Here 11 films that contain lanthanum are set out with their band gap, surface energy and ionisation energy. None of these figures is measured: each was computed with PBEsol in VASP 6.6.1.

<table>
<tr><th>crystal</th><th>crystal structure</th><th>film</th><th>band gap (eV)</th><th>surface energy (J/m²)</th><th>ionisation energy (eV)</th></tr>
<tr><td>KLaC2O6(010)</td><td>Cm</td><td>7.8 Å</td><td>4.18</td><td>0.333</td><td>6.37</td></tr>
<tr><td>LaTaO4(110)</td><td>Cmc2_1</td><td>11.4 Å</td><td>3.94</td><td>0.892</td><td>5.76</td></tr>
<tr><td>LaClO(100)</td><td>P4/nmm</td><td>6.1 Å</td><td>3.89</td><td>0.800</td><td>5.38</td></tr>
<tr><td>La2S2O(010)</td><td>Pnma</td><td>4.1 Å</td><td>2.66</td><td>0.642</td><td>5.25</td></tr>
<tr><td>LaBiSe2O(100)</td><td>P4/nmm</td><td>8.2 Å</td><td>0.73</td><td>0.539</td><td>4.96</td></tr>
<tr><td>LaLuY2O6(11-20)</td><td>P3m1</td><td>3.7 Å</td><td>2.86</td><td>1.146</td><td>4.57</td></tr>
<tr><td>LaLuO3(11-20)</td><td>P3m1</td><td>7.5 Å</td><td>2.83</td><td>1.119</td><td>4.20</td></tr>
<tr><td>La2O3(11-20)</td><td>P-3m1</td><td>7.8 Å</td><td>2.78</td><td>1.071</td><td>3.99</td></tr>
<tr><td>La2LuYO6(11-20)</td><td>P3m1</td><td>5.6 Å</td><td>2.46</td><td>1.266</td><td>3.85</td></tr>
<tr><td>NaLaO2(001)</td><td>I4_1/amd</td><td>11.4 Å</td><td>2.11</td><td>0.502</td><td>3.23</td></tr>
<tr><td>LaZnPO(101)</td><td>P4/nmm</td><td>7.3 Å</td><td>1.08</td><td>0.883</td><td>2.91</td></tr>
</table>

The band gap and the ionisation energy broadly rise together: the crystals with a larger band gap are, for the most part, those with a higher ionisation energy. This does not hold for every pair. Although the band gap of La2O3(11-20) (2.78 eV) is larger than that of LaBiSe2O(100) (0.73 eV), the ionisation energy of La2O3(11-20) is lower: 3.99 eV against 4.96 eV. A further case runs against the trend. For LaLuY2O6(11-20) the band gap is 2.86 eV and for La2S2O(010) it is 2.66 eV, so LaLuY2O6(11-20) has the larger band gap. Even so, the ionisation energy of LaLuY2O6(11-20), 4.57 eV, is lower than the 5.25 eV of La2S2O(010). The band gap is largest for KLaC2O6(010) (4.18 eV) and smallest for LaBiSe2O(100) (0.73 eV).